Using LDA as implemented in VASP 6.6.1, the work function and net spin moment per atom of 12 films that contain chromium were calculated. The results are shown below. The calculations start from structures that had been relaxed beforehand with PBEsol.

```
crystal,crystal structure,film,work function (eV),net moment per atom (μB)
Cr2SbTe(11-20),P-6m2,8.0 Å,4.678,1.51
Ta6Cr4C5(11-20),–,"8 Å, Cr at the surface",4.468,0.30
ZnCrTe2(11-20),R-3m,5.9 Å,4.619,0.92
CrTe(11-20),NiAs type,10.1 Å,4.442,1.66
CrCo2Si(110),Heusler,3.9 Å,4.918,0.56
Ti2Cr2Sb3P(10-10),–,"14 Å, P at the surface",4.773,0.55
TiCrSb2(10-10),–,"14 Å, Sb at the surface",4.921,0.60
CrSn2(0001),P6_422,9.9 Å,4.373,0.83
Ti2Cr2Sb3As(10-10),–,"14 Å, As at the surface",4.842,0.58
TiCrN2(110),P4/mmm,8.3 Å,3.712,0.57
TiCrSe2(11-20),P-3m1,3.6 Å,4.551,0.89
CrPtTe2(11-20),P-3m1,6.2 Å,4.814,0.78
```

The work function does not follow the net spin moment per atom in any clear way here. Among the 4 crystals that contain tellurium, the net spin moment per atom averages 1.22 μB, while the others average 0.61 μB.